## Films that contain silicon: minimum direct gap and mean nearest-neighbour distance

For 9 films that contain silicon we calculated the minimum direct gap and mean nearest-neighbour distance with PBE in CP2K 2026.2, and the table collects those values.

```
crystal	crystal structure	film	minimum direct gap (eV)	mean nearest-neighbour distance (Å)
SrAl2Si2(11-20)	–	8 Å, Sr at the surface	0.76	2.604
CaSiGe(11-20)	R3m	3.9 Å	0.56	2.561
SiSn2C(11-20)	P3m1	7.8 Å	0.60	2.282
SrSiN2(010)	P2_1/c	7.3 Å	1.87	1.905
SiGeO4(010)	Cmmm	6.1 Å	2.18	1.796
ZrSiO4(100)	I-4m2	5.6 Å	3.16	1.778
Si2Ge2AsN3O2(100)	–	10 Å, As at the surface	1.36	1.759
Y2Si2O7(110)	C2/m	10.7 Å	4.25	1.749
SiO2(110)	rutile	6.0 Å	3.96	1.710
```

The minimum direct gap spans from 0.56 eV for CaSiGe(11-20) up to 4.25 eV for Y2Si2O7(110). Now compare minimum direct gap with mean nearest-neighbour distance: crystals with a larger minimum direct gap mostly have a smaller mean nearest-neighbour distance. If you compare SiGeO4(010) with Si2Ge2AsN3O2(100), it goes against the trend. SiGeO4(010) has the larger minimum direct gap (2.18 eV against 1.36 eV), and still its mean nearest-neighbour distance (1.796 Å) is larger than that of Si2Ge2AsN3O2(100) (1.759 Å). Averaged over the 5 crystals that contain oxygen, the minimum direct gap is 2.98 eV, while the others come to 0.95 eV.